# Density and volume per atom of crystals of space group P-6m2

For 8 crystals of space group P-6m2, we calculated the density and volume per atom with PBEsol+D3(BJ), running GPAW. Here is what came out. The mean atomic mass is not a calculated result. It follows directly from the formula.

| crystal | density (g/cm³) | mean atomic mass (u) | volume per atom (Å³) |
|---|---|---|---|
| InAg2Au | 12.592 | 132 | 17.4 |
| Ag2AuSn | 12.252 | 133 | 18.0 |
| MgZnSe2 | 4.601 | 62 | 22.3 |
| CsBa2PBr2 | 4.495 | 100 | 36.8 |
| ZnGeN2 | 5.584 | 42 | 12.3 |
| SiC | 3.090 | 20 | 10.8 |
| SiSn | 4.667 | 73 | 26.1 |
| Ag2AuSb | 12.098 | 134 | 18.3 |

The density ranges from 3.090 g/cm³ for SiC up to 12.592 g/cm³ for InAg2Au. On the whole, the density follows the mean atomic mass upward, although some crystals may not fit the trend. Compare CsBa2PBr2 with ZnGeN2. The mean atomic mass is higher for CsBa2PBr2 (100 u against 42 u), but the density of CsBa2PBr2 is lower (4.495 g/cm³ against 5.584 g/cm³). CsBa2PBr2 ends up less dense than ZnGeN2 despite its heavier atoms, because its volume per atom is 36.8 Å³ while that of ZnGeN2 is 12.3 Å³. The extra room per atom is enough to account for it. Splitting the table, we find a mean density of 12.314 g/cm³ for the 3 crystals that contain gold and 4.487 g/cm³ for the others.